Exercise: mean nearest-neighbour distance and lattice parameter c for a set of crystals of space group Cmmm that contain arsenic

We calculated the mean nearest-neighbour distance and lattice parameter c for 12 crystals of space group Cmmm that contain arsenic with PBE in CP2K 2026.2. The results are given in the table.

| crystal | mean nearest-neighbour distance (Å) | c (Å) |
|---|---|---|
| TaAsTe4 | 2.800 | 4.015 |
| In4Sb3As | 3.129 | 3.774 |
| NbAsSe4 | 2.604 | 3.741 |
| TaAsSe4 | 2.591 | 3.737 |
| Na3ScAs2 | 2.799 | 3.708 |
| AlAsS4 | 2.404 | 3.680 |
| Ga4Sb3As | 2.999 | 3.651 |
| TaAsS4 | 2.453 | 3.583 |
| Al4Sb3As | 2.920 | 3.494 |
| CuAsF4 | 2.122 | 3.416 |
| NaAsF4 | 2.105 | 3.411 |
| TaAsO4 | 2.008 | 3.132 |

At one end of the range stood TaAsTe4, with a lattice parameter c of 4.015 Å, the largest lattice parameter c in the table. At the other end stood TaAsO4, with 3.132 Å. When the crystals were compared by lattice parameter c and by mean nearest-neighbour distance, a larger lattice parameter c was mostly matched by a larger mean nearest-neighbour distance. For NbAsSe4 compared with Ga4Sb3As, the tendency was reversed. The lattice parameter c was 3.741 Å against 3.651 Å, while the mean nearest-neighbour distance was 2.604 Å against 2.999 Å, so NbAsSe4 had the larger lattice parameter c and still the smaller mean nearest-neighbour distance. The comparison of TaAsSe4 and Al4Sb3As gave a further exception. For TaAsSe4 the lattice parameter c came out larger, at 3.737 Å against 3.494 Å, and the mean nearest-neighbour distance came out smaller, at 2.591 Å against 2.920 Å. A useful comparison was that of AlAsS4 with Ga4Sb3As. Their lattice parameters c of 3.680 Å and 3.651 Å were almost equal, while their mean nearest-neighbour distances of 2.404 Å and 2.999 Å were not. The values Al4Sb3As 3.494 Å, Ga4Sb3As 3.651 Å, In4Sb3As 3.774 Å showed the lattice parameter c rising at each step as one element was taken further down its group.